# Calculated density of states near the Fermi level, work function and maximum atomic spin moment of films with (001) faces

The table lists 16 films with (001) faces. For each, it gives the density of states near the Fermi level, work function and maximum atomic spin moment. The values were calculated with PBEsol in GPAW 26.7.0.

<table>
<tr><th>crystal</th><th>crystal structure</th><th>film</th><th>DOS within 0.2 eV of the Fermi level (states/eV per atom)</th><th>work function (eV)</th><th>max. spin moment of an atom (μB)</th></tr>
<tr><td>Ni5Pd(001)</td><td>P2/m</td><td>12.2 Å</td><td>1.75</td><td>5.2</td><td>0.800</td></tr>
<tr><td>Co2Rh(001)</td><td>–</td><td>12 Å, Co at the surface</td><td>1.47</td><td>4.5</td><td>1.770</td></tr>
<tr><td>Fe(001)</td><td>fcc</td><td>7.3 Å</td><td>1.40</td><td>4.9</td><td>2.373</td></tr>
<tr><td>CoNi2CuRu(001)</td><td>–</td><td>12 Å, Ru at the surface</td><td>1.28</td><td>5.1</td><td>1.701</td></tr>
<tr><td>NiCu(001)</td><td>C2/m</td><td>7.7 Å</td><td>1.23</td><td>4.5</td><td>0.294</td></tr>
<tr><td>Co2NiCu2(001)</td><td>Immm</td><td>18.6 Å</td><td>1.12</td><td>4.4</td><td>1.788</td></tr>
<tr><td>FeCoNiO3(001)</td><td>–</td><td>13 Å, Ni at the surface</td><td>0.84</td><td>4.4</td><td>3.617</td></tr>
<tr><td>CdCu2O3(001)</td><td>–</td><td>7 Å, Cu at the surface</td><td>0.83</td><td>5.8</td><td>0.326</td></tr>
<tr><td>Fe3NiPd(001)</td><td>–</td><td>13 Å, Pd at the surface</td><td>0.82</td><td>4.7</td><td>2.787</td></tr>
<tr><td>MnAl2FeSn2(001)</td><td>P-4m2</td><td>6.0 Å</td><td>0.81</td><td>4.7</td><td>2.222</td></tr>
<tr><td>Ti4AlSi3(001)</td><td>–</td><td>10 Å, Al at the surface</td><td>0.78</td><td>4.3</td><td>0.430</td></tr>
<tr><td>MnS(001)</td><td>–</td><td>12 Å, Mn at the surface</td><td>0.61</td><td>4.0</td><td>3.862</td></tr>
<tr><td>MnAu2(001)</td><td>I4/mmm</td><td>13.0 Å</td><td>0.50</td><td>4.9</td><td>3.797</td></tr>
<tr><td>MnS2(001)</td><td>Pa-3</td><td>5.4 Å</td><td>0.31</td><td>4.8</td><td>2.794</td></tr>
<tr><td>TaFeO4(001)</td><td>P2_1/c</td><td>7.6 Å</td><td>0.24</td><td>5.5</td><td>3.758</td></tr>
<tr><td>Mn2CdO3(001)</td><td>–</td><td>7 Å, Mn at the surface</td><td>0.08</td><td>3.9</td><td>4.380</td></tr>
</table>

The maximum atomic spin moment ranged from 0.294 μB for NiCu(001) to 4.380 μB for Mn2CdO3(001). Maximum atomic spin moment and density of states near the Fermi level tended to move in opposite directions. A larger maximum atomic spin moment usually came with a lower density of states near the Fermi level.

Compare Fe(001) with Ti4AlSi3(001). The maximum atomic spin moment of Fe(001) was 2.373 μB, that of Ti4AlSi3(001) was 0.430 μB. The density of states near the Fermi level came to 1.40 states/eV per atom and 0.78 states/eV per atom. So the density of states near the Fermi level of Fe(001) was higher, against the tendency. Among the crystals that contain copper, 4 in all, the maximum atomic spin moment averaged 1.027 μB. The remaining crystals averaged 2.716 μB.